## Films with (11-20) faces: surface energy, mean nearest-neighbour distance, electron affinity and ionisation energy

The table below contains 7 films with (11-20) faces. For each of them it gives the surface energy, mean nearest-neighbour distance, electron affinity and ionisation energy, which were calculated with PBEsol using VASP.

| crystal | crystal structure | film | surface energy (J/m²) | mean nearest-neighbour distance (Å) | electron affinity (eV) | ionisation energy (eV) |
|---|---|---|---|---|---|---|
| ScAlN2(11-20) | P3m1 | 10.0 Å | 1.5 | 1.90 | 2.084 | 4.31 |
| GaAlN2(11-20) | R-3m | 5.9 Å | 2.5 | 1.92 | 4.620 | 4.66 |
| MgScGaO4(11-20) | R3m | 8.2 Å | 1.2 | 1.93 | 2.680 | 5.70 |
| NaMoO2(11-20) | R-3m | 5.6 Å | 1.0 | 2.05 | 2.007 | 2.08 |
| ZnSiBiAs(11-20) | R3m | 4.2 Å | 0.5 | 2.39 | 4.215 | 4.94 |
| GaAlAs2(11-20) | R3m | 10.0 Å | 0.8 | 2.44 | 4.463 | 5.15 |
| Sb(11-20) | R-3m | 6.5 Å | 0.5 | 2.79 | 4.463 | 4.57 |

Sb(11-20) has the largest mean nearest-neighbour distance in this set, 2.79 Å, while ScAlN2(11-20) has the smallest, 1.90 Å. Crystals with a higher surface energy mostly have a smaller mean nearest-neighbour distance, though not in every case. GaAlN2(11-20) and ScAlN2(11-20) go against this tendency. The surface energy of GaAlN2(11-20) (2.5 J/m²) is higher than that of ScAlN2(11-20) (1.5 J/m²), yet its mean nearest-neighbour distance (1.92 Å) is larger than the mean nearest-neighbour distance of ScAlN2(11-20) (1.90 Å).